The table below lists the calculated substitution energy and distance to the site's neighbours of 11 point defects in crystals that contain indium, obtained with PBEsol in the unnamed plane-wave code.

| crystal | crystal structure | defect | substitution energy (eV) | mean distance to neighbours (Å) |
|---|---|---|---|---|
| In2SnBi2 | C2/m | Cd-doped, cell of 30 atoms | 0.1 | 3.01 |
| In3AgP2Te2 | P-4m2 | Pb-doped, cell of 32 atoms | 1.1 | 2.84 |
| InPt7 | Fm-3m | Pb-doped, cell of 32 atoms | 1.3 | 2.84 |
| In2Pt | antifluorite | Cd-doped, cell of 24 atoms | 0.3 | 2.79 |
| CuInS2 | P-4m2 | Br-doped, cell of 32 atoms | 1.0 | 2.76 |
| Al2In3As5 | R3m | Pb-doped, cell of 40 atoms | 1.3 | 2.74 |
| InAs | wurtzite | Ga-doped, cell of 36 atoms | -0.1 | 2.49 |
| Sc2GaIn2N5 | R3m | S-doped, cell of 40 atoms | 1.5 | 2.44 |
| Ca4In2N | I4_1/amd | C-doped, cell of 28 atoms | 3.6 | 2.43 |
| Sc3Ga2InN6 | Cm | O-doped, cell of 24 atoms | -2.3 | 2.26 |
| Y3Al2GaIn2N8 | Cm | Ti-doped, cell of 32 atoms | -0.1 | 2.17 |

The distance to the site's neighbours spans from 2.17 Å for Ti-doped Y3Al2GaIn2N8 up to 3.01 Å for Cd-doped In2SnBi2. The substitution energy does not follow the distance to the site's neighbours in any clear way across this set. Splitting the table helps here: the 4 crystals that contain nitrogen average 2.33 Å in distance to the site's neighbours, the remaining ones 2.78 Å. Defect energies are given for neutral defects, with atoms exchanged with the pure elements.